For 7 crystals of the WC type, the densities were calculated with PBE+D4 using VASP 6.6.1. The results are given in the table. Values of the mean atomic mass were obtained from the formula, not from the calculations.

```
crystal,mean atomic mass (u),density (g/cm³)
TaS,106.50,11.63
TiC,29.94,4.69
NbTe,110.25,8.66
ZnRe,125.80,14.68
AlSn,72.85,4.98
CoO,37.47,6.75
PbS,119.63,7.56
```

- For most pairs of crystals in the table, the one with the higher mean atomic mass also has the higher density.
- PbS and TaS do not follow this trend. PbS has the higher mean atomic mass (119.63 u against 106.50 u), but its density is lower (7.56 g/cm³ against 11.63 g/cm³).
- The heavier atoms of PbS do not make it denser than TaS, because its volume per atom of 26.3 Å³ is sufficiently larger than the 15.2 Å³ of TaS.
- The highest density in the table is found for ZnRe, with 14.68 g/cm³. The lowest density is that of TiC, with 4.69 g/cm³.